### Crystals that contain manganese: density and formation energy

Listed here are 16 crystals that contain manganese with their density and formation energy. All values were calculated with PBE in VASP 6.6.1.

| crystal | structure | density (g/cm³) | formation energy (eV/atom) |
|---|---|---|---|
| EuMnO2 | R-3m | 7.31 | -1.960 |
| MnFeNiPt | Pmmm | 11.55 | -0.144 |
| Mn6GaBi | P-6m2 | 9.28 | 0.227 |
| Mn4Bi3As | P-6m2 | 8.88 | 0.137 |
| HfMn6Sn6 | P6/mmm | 8.98 | -0.051 |
| MnZnF4 | I4_1/a | 4.45 | -2.286 |
| Mn5PbTe5Se | P3m1 | 5.01 | -0.128 |
| Mn2Cd2N | Cmmm | 7.46 | 0.113 |
| Mn2HgSn | Pmmm | 9.79 | 0.278 |
| MnFe3 | P4/mmm | 8.23 | 0.064 |
| MnFe2Co | C2/m | 8.21 | 0.046 |
| La2MnAlO6 | R-3 | 6.45 | -2.940 |
| Mn2ZnCd | P4/mmm | 7.67 | 0.185 |
| NaMnFeO4 | Imma | 4.12 | -1.514 |
| MnZn5Te6 | P3m1 | 5.30 | -0.395 |
| Sr2MnCoO6 | P4/mmm | 5.65 | -1.976 |

Of all entries, Mn2HgSn has the highest formation energy (0.278 eV/atom) and La2MnAlO6 the lowest (-2.940 eV/atom). Where the formation energy is higher, the density is in most cases higher too. Compared with MnFeNiPt, Mn2ZnCd has the higher formation energy (0.185 eV/atom against -0.144 eV/atom), but its density, 7.67 g/cm³, is lower than the 11.55 g/cm³ of MnFeNiPt.

Slightly too low densities are typical of PBE, since it usually gives volumes slightly larger than measured.